**Density, band gap and volume per atom across crystals that contain aluminium**

This screening covered 14 crystals that contain aluminium. Their density, band gap and volume per atom were computed with r2SCAN in VASP and are collected in the table. Mean atomic masses were not computed in this study but derived from the formulas.

\begin{tabular}{lrrrrr}
\hline
crystal & structure & density (g/cm³) & band gap (eV) & mean atomic mass (u) & volume per atom (Å³) \\
\hline
Nb3Al2W3 & Pmm2 & 11.27 & 0.00 & 110.53 & 16.28 \\
AlGaInSb3 & Pm & 5.13 & 0.56 & 96.13 & 31.10 \\
HgAl2Se4 & spinel & 5.87 & 0.92 & 81.49 & 23.07 \\
Al2In4Sb3N3 & P3m1 & 6.04 & 0.00 & 76.71 & 21.10 \\
ZnAl2Se4 & spinel & 4.87 & 2.13 & 62.18 & 21.19 \\
HfAl2WN4 & P3m1 & 9.99 & 0.00 & 59.04 & 9.81 \\
Ta2Al3C4 & P6\_3/mmc & 8.13 & 0.00 & 54.54 & 11.14 \\
Al8Co2NiPt & P422 & 5.65 & 0.00 & 48.96 & 14.38 \\
CsAl2AgO4 & P-6m2 & 5.68 & 0.00 & 44.84 & 13.10 \\
Al4GaP5 & Imm2 & 2.70 & 1.91 & 33.25 & 20.44 \\
YAl2CNO & R-3m & 4.19 & 0.56 & 30.81 & 12.21 \\
Al5InN6 & C2/m & 5.10 & 4.19 & 27.81 & 9.06 \\
Sc2Al3GaN6 & Amm2 & 4.66 & 2.09 & 27.05 & 9.64 \\
Al8C5 & R-3m & 2.95 & 0.00 & 21.22 & 11.94 \\
\hline
\end{tabular}

Sorting the table by density shows the mean atomic mass mostly increasing along with it. The trend has exceptions. Ta2Al3C4 has a higher density than AlGaInSb3 (8.13 g/cm³ against 5.13 g/cm³), yet its mean atomic mass, 54.54 u, is lower than that of AlGaInSb3, 96.13 u. AlGaInSb3 is less dense than Ta2Al3C4 even though its atoms are heavier. The reason is the volume per atom: 31.10 Å³ for AlGaInSb3 against 11.14 Å³ for Ta2Al3C4. The tendency fails for CsAl2AgO4 and ZnAl2Se4 as well. Although CsAl2AgO4 is the one with the higher density, at 5.68 g/cm³ versus 4.87 g/cm³, its mean atomic mass of 44.84 u is lower than the 62.18 u of ZnAl2Se4. The lower density of ZnAl2Se4 despite its heavier atoms comes from the room they occupy. Each atom takes up 21.19 Å³, compared with 13.10 Å³ in CsAl2AgO4. Some of the crystals considered here exist only on paper, and calculations like these do not show which of them can be made.